**Calculated outward shift of the neighbours and defect formation energy for point defects in crystals that contain carbon**

The table lists outward shift of the neighbours and defect formation energy for 11 point defects in crystals that contain carbon. All values were calculated with MACE-MPA-0 in MACE.

```
crystal   crystal structure                                                                                     defect  mean outward shift of neighbours (Å)  defect formation energy (eV)
TiC               rock salt                                                                C vacancy, cell of 31 atoms                                 0.111                          -1.1
BaCd2SeC               P3m1  Se-on-Cd antisite (7-fold site), −1% biaxial strain in the (0001) plane, cell of 30 atoms                                 1.165                          -1.0
Ge3C                    R3m                                                 Ge vacancy (next to 1 C), cell of 27 atoms                                 0.373                           0.0
HfTi2CN2               Imm2                                                        Ti-on-Hf antisite, cell of 30 atoms                                -0.038                           0.2
Hf4C3N                Pm-3m                                                                C vacancy, cell of 31 atoms                                 0.079                           2.0
Zr2Al4C5               R-3m                                                        Al-on-Zr antisite, cell of 44 atoms                                -0.023                           3.4
V2AlC              P6_3/mmc                                                                V vacancy, cell of 31 atoms                                -0.022                           3.8
NbSiC2                 P3m1                                                         C-on-Si antisite, cell of 36 atoms                                -0.270                           4.1
C                   diamond                                                                C vacancy, cell of 53 atoms                                 0.158                           4.5
TaSiC2                 P3m1       Si vacancy (site 2 of 2), +1.5% biaxial strain in the (0001) plane, cell of 31 atoms                                 0.359                           4.8
SiC                  P6_3mc                                                 Si vacancy (site 3 of 3), cell of 47 atoms                                 0.169                           5.6
```

No clear link between defect formation energy and outward shift of the neighbours appears here. Of all the crystals here, the Se-on-Cd antisite in BaCd2SeC has the largest outward shift of the neighbours. Its value is 1.165 Å. The smallest outward shift of the neighbours is that of the C-on-Si antisite in NbSiC2, -0.270 Å. For these defects, the charge is zero. Their energies are given for exchange of atoms with the pure elements.